Computed formation energy, volume per atom, bulk modulus and band gap of crystals that contain hafnium

Below are calculated formation energy, volume per atom, bulk modulus and band gap for 17 crystals that contain hafnium. The calculations used PBE and ran in the unnamed code.

```
crystal	structure	formation energy (eV/atom)	volume per atom (Å³)	bulk modulus (GPa)	band gap (eV)
HfTiNi2O6	R3	-2.1393	10.86	164.5	1.18
Hf3NbO8	P4/mmm	-3.0856	10.89	249.4	0.00
Hf2AlCuO6	R3	-2.6783	11.28	169.0	1.76
Zr2HfTa3N6	P-62m	-1.3491	11.30	288.7	0.00
ZrHfSi2O8	C222	-2.8381	11.62	190.5	3.62
Hf3Ge3N8	R-3m	-0.6018	12.02	194.8	0.00
ZrHfGe2O8	C222	-2.4214	12.75	167.9	2.78
Zr3HfO8	Immm	-3.3914	13.01	198.5	3.62
Sr2HfRuO6	C2/m	-2.5528	13.17	163.0	0.00
HfCd2O4	Pbam	-2.0208	13.49	92.2	1.37
NaLaHf2O6	Cmmm	-3.1774	13.68	150.0	2.91
SrHf2PbO6	Pmm2	-2.8995	14.54	136.4	3.33
Ba3ZrHf2O9	P-3m1	-3.3114	14.96	153.3	3.45
ZrHf3Si4S4	I4mm	-1.1555	16.87	128.8	0.00
ZrHfSi2S2	Imma	-1.1793	16.96	128.5	0.00
Zr3HfSi4S4	I4mm	-1.2029	17.06	125.7	0.00
CaMgHf2P4	P4/mmm	-0.9681	19.40	97.6	0.00
```

At the top for bulk modulus stands Zr2HfTa3N6, with 288.7 GPa. At the bottom stands HfCd2O4, with 92.2 GPa. There is a clear trend. A higher bulk modulus tends to come with a smaller volume per atom. A few crystals may break it.

Zr3HfO8 and HfTiNi2O6 go against the trend. The bulk modulus is 198.5 GPa for Zr3HfO8 and 164.5 GPa for HfTiNi2O6. But the volume per atom is 13.01 Å³ for Zr3HfO8 and 10.86 Å³ for HfTiNi2O6, so it is larger for Zr3HfO8. ZrHf3Si4S4 breaks the pattern too when set beside HfCd2O4. It has the higher bulk modulus of the two, 128.8 GPa against 92.2 GPa. Its volume per atom of 16.87 Å³ is still larger than the 13.49 Å³ found for HfCd2O4.

As a rule, PBE underestimates band gaps compared with measurements.